**Effective electron mass and band gap for crystals that contain oxygen**

For 9 crystals that contain oxygen I ran PBEsol calculations in Quantum ESPRESSO. The table shows the resulting effective electron mass and band gap. The average atomic mass is fixed by the formula, so it doesn't depend on the calculations.

| crystal | electron mass (mₑ) | mean atomic mass (u) | band gap (eV) |
|---|---|---|---|
| HfPbO3 (cubic perovskite) | 0.266 | 86.7 | 2.4 |
| BaHfGa2O6 (I-42m) | 0.399 | 55.1 | 2.7 |
| Ba2ScBiO6 (R-3) | 0.539 | 62.5 | 1.8 |
| Ca2OF2 (Cmmm) | 0.609 | 26.8 | 2.9 |
| LiTa3O8 (Pmmn) | 1.022 | 56.5 | 3.1 |
| Zr2HfTiO8 (P-4m2) | 1.219 | 44.7 | 2.3 |
| Nb2GaInO8 (P2) | 1.244 | 41.5 | 3.2 |
| LiCoSeO (R3m) | 1.955 | 40.2 | 0.6 |
| CaTiO2F2 (R3m) | 4.035 | 26.3 | 2.8 |

In general, the mean atomic mass goes down as the effective electron mass goes up. Where the effective electron mass is larger, the mean atomic mass tends to be lower. It doesn't hold for every pair. For Zr2HfTiO8 I get an effective electron mass of 1.219 mₑ and a mean atomic mass of 44.7 u, for Ca2OF2 an effective electron mass of 0.609 mₑ and a mean atomic mass of 26.8 u, so Zr2HfTiO8 has the larger effective electron mass but its mean atomic mass is higher.